This table contains 18 point defects in crystals that contain zirconium and their outward shift of the neighbours and maximum shift of a host atom, each calculated with PBE in the unnamed plane-wave code.

| crystal | crystal structure | defect | mean outward shift of neighbours (Å) | max. shift of a host atom (Å) |
|---|---|---|---|---|
| ZrSeS | – | Se vacancy (site 2 of 3), sheet, cell of 23 atoms | 0.4 | 0.39 |
| ZrRuO4 | Cmmm | Ru vacancy, cell of 23 atoms | 0.2 | 0.33 |
| Zr3TiO8 | I-42m | Zr vacancy (8-fold site), cell of 23 atoms | 0.2 | 0.48 |
| Ba2ZrTiO6 | Fm-3m | Zr vacancy, cell of 39 atoms | 0.1 | 0.15 |
| ZrHf3O8 | I-42m | Hf vacancy (site 2 of 2), cell of 47 atoms | 0.1 | 0.19 |
| Ba2ZrSnO6 | Fm-3m | Sn vacancy, cell of 39 atoms | 0.1 | 0.12 |
| Zr2CN | P4/mmm | Zr vacancy (next to 5 C and 1 N), cell of 47 atoms | 0.1 | 0.16 |
| ZrTi3Si4 | Pm | Zr-on-Ti antisite (site 2 of 3), cell of 32 atoms | 0.1 | 0.07 |
| ZrTiSi2Ge2 | F222 | Zr-on-Ge antisite, cell of 36 atoms | 0.1 | 0.23 |
| ZrHfTi2O8 | Pmm2 | O vacancy (site 5 of 8), cell of 23 atoms | 0.0 | 0.07 |
| ZrTi7N4 | Amm2 | N vacancy (site 2 of 3), cell of 23 atoms | 0.0 | 0.10 |
| ZrHf5N6 | P-62m | N vacancy, cell of 35 atoms | 0.0 | 0.07 |
| Ba2ZrNbO6 | P4/mmm | O vacancy (next to 1 Nb and 1 Zr), cell of 29 atoms | 0.0 | 0.05 |
| Zr2As3P | Pm | As vacancy (site 4 of 6), cell of 23 atoms | 0.0 | 0.14 |
| Zr2Hf2NbN5 | R3m | N vacancy (next to 3 Hf and 3 Nb), cell of 39 atoms | 0.0 | 0.04 |
| ZrHfO4 | Pmmn | Hf-on-Zr antisite, cell of 48 atoms | 0.0 | 0.01 |
| YZr2Hf | P3m1 | Zr-on-Y antisite (site 1 of 3), cell of 48 atoms | 0.0 | 0.08 |
| Zr3NbO8 | Pmm2 | O vacancy (site 2 of 6), cell of 23 atoms | -0.1 | 0.12 |

The Zr vacancy in Zr3TiO8 shows the largest maximum shift of a host atom, 0.48 Å, while the Hf-on-Zr antisite in ZrHfO4 shows the smallest maximum shift of a host atom, 0.01 Å. Crystals with a larger outward shift of the neighbours tend to have a larger maximum shift of a host atom. The Zr-on-Ti antisite in ZrTi3Si4 and the As vacancy in Zr2As3P run against this tendency: the Zr-on-Ti antisite in ZrTi3Si4 has the larger outward shift of the neighbours (0.1 Å against 0.0 Å), yet its maximum shift of a host atom is smaller (0.07 Å against 0.14 Å). Averaged over the 6 crystals that contain hafnium, the maximum shift of a host atom is 0.08 Å, against 0.20 Å for the rest.